The table lists band gap, volume per atom and formation energy for 9 crystals that contain gallium, calculated at the PBEsol level with Quantum ESPRESSO.

| crystal | structure | band gap (eV) | volume per atom (Å³) | formation energy (eV/atom) |
|---|---|---|---|---|
| GaInP2N4O2 | P1 | 3.049 | 12.480 | -0.778 |
| Sc7GaN8 | Pmm2 | 2.317 | 13.826 | -1.565 |
| AlGa2AsP2 | C222_1 | 1.349 | 21.016 | -0.418 |
| Al2Ga3P4N | R3m | 0.000 | 18.354 | -0.398 |
| Ga4Sb3N | P-43m | 0.000 | 23.208 | 0.044 |
| KGa3 | Fm-3m | 0.000 | 21.246 | 0.137 |
| AlGaPN | Pmm2 | 0.000 | 15.065 | -0.517 |
| AlGaIn2Sb2As2 | Cm | 0.000 | 28.409 | -0.151 |
| Li6GaCu | P-6m2 | 0.000 | 15.359 | -0.068 |

Crystals with a larger volume per atom mostly have a higher formation energy as well, though not without exception. AlGa2AsP2 and Li6GaCu go against this tendency: AlGa2AsP2 has the larger volume per atom (21.016 Å³ against 15.359 Å³), yet its formation energy is lower (-0.418 eV/atom against -0.068 eV/atom). The mean volume per atom is 16.587 Å³ for the 5 crystals that contain nitrogen and 21.508 Å³ for all others. The volume per atom of AlGaIn2Sb2As2, 28.409 Å³, is the largest volume per atom listed, while that of GaInP2N4O2, 12.480 Å³, is the smallest volume per atom.